**Data for point defects in crystals that contain cadmium: defect formation energy and gap between filled and empty levels**

In the table below, 15 point defects in crystals that contain cadmium are listed together with their defect formation energy and gap between filled and empty levels, which were calculated with PBEsol using CP2K.

| crystal | crystal structure | defect | defect formation energy (eV) | gap between filled and empty levels (eV) |
|---|---|---|---|---|
| CdCO3 | R-3c | O vacancy, cell of 29 atoms | 4.2 | 2.544 |
| MgZnCd2S4 | Pm | S interstitial, −1.2% biaxial strain in the (001) plane, cell of 33 atoms | 1.0 | 1.553 |
| CdSb2O6 | P-31m | O vacancy, cell of 26 atoms | 2.8 | 1.299 |
| ZnCd3SeS3 | P3m1 | Se-on-S antisite (site 2 of 3), cell of 32 atoms | 0.3 | 0.976 |
| ZnCd2SeS2 | P3m1 | S vacancy (site 3 of 4), cell of 35 atoms | 2.9 | 0.585 |
| ZnCdSiO4 | I2_12_12_1 | Si-on-Cd antisite, cell of 28 atoms | 0.6 | 0.562 |
| Cd2SeS | P3m1 | Se-on-S antisite (site 2 of 2), cell of 32 atoms | 0.2 | 0.541 |
| Cd2HgS3 | I-4m2 | Hg interstitial, +1% biaxial strain in the (001) plane, cell of 31 atoms | 2.2 | 0.516 |
| ZnCd5Se5S | Pm | Zn-on-Cd antisite (site 5 of 5), cell of 24 atoms | -0.2 | 0.415 |
| CdSe | zinc blende | Se interstitial, cell of 33 atoms | 2.7 | 0.205 |
| CdTe | zinc blende | Cd interstitial, cell of 33 atoms | 2.6 | 0.124 |
| Cd3TeSeS | P3m1 | Te-on-S antisite, cell of 24 atoms | 0.3 | 0.016 |
| HgCdTe2 | P3m1 | Cd vacancy, cell of 35 atoms | 1.9 | 0.000 |
| Mg5CdO6 | C2/m | Mg vacancy (site 2 of 3), cell of 23 atoms | 7.6 | 0.000 |
| Zn4CdTe4Se | R3m | Zn vacancy (site 1 of 4), cell of 29 atoms | 1.9 | 0.000 |

In this set, the defect formation energy is highest for the Mg vacancy in Mg5CdO6 and lowest for the Zn-on-Cd antisite in ZnCd5Se5S, with values of 7.6 eV and -0.2 eV. No clear relation between the gap between filled and empty levels and the defect formation energy is seen in this table. A mean defect formation energy of 3.8 eV is found for the 4 crystals that contain oxygen, compared with 1.4 eV for the rest. All defects were treated as neutral. Their energies are given for atoms exchanged with the pure elements.